We calculated the mean nearest-neighbour distance, Fermi velocity and density for 8 crystals of space group P4/mmm, using WC in GPAW, and collected the results in the table that follows. The mean atomic mass is just the formula worked out, not something the calculations produce.

```
crystal  mean nearest-neighbour distance (Å)  mean atomic mass (u)  mean Fermi velocity (×10⁵ m/s)  density (g/cm³)
LiBi                                   3.169                107.96                          13.005             7.66
LiSb                                   3.092                 64.35                          13.119             5.04
LiAs                                   2.818                 40.93                          13.330             4.25
Ti2InW                                 2.760                 98.60                           3.375             9.62
FeAg                                   2.678                 81.86                           3.689             9.47
Al2RhIr                                2.586                 87.27                           4.494            10.83
ZnNi                                   2.487                 62.04                           7.227             8.93
CaCuO2                                 2.060                 33.91                           6.655             4.86
```

Looking across the table, a higher density tends to come with a lower Fermi velocity. Compare LiBi with CaCuO2. The density is higher for LiBi (7.66 g/cm³ against 4.86 g/cm³), but the Fermi velocity of LiBi is higher (13.005 ×10⁵ m/s against 6.655 ×10⁵ m/s).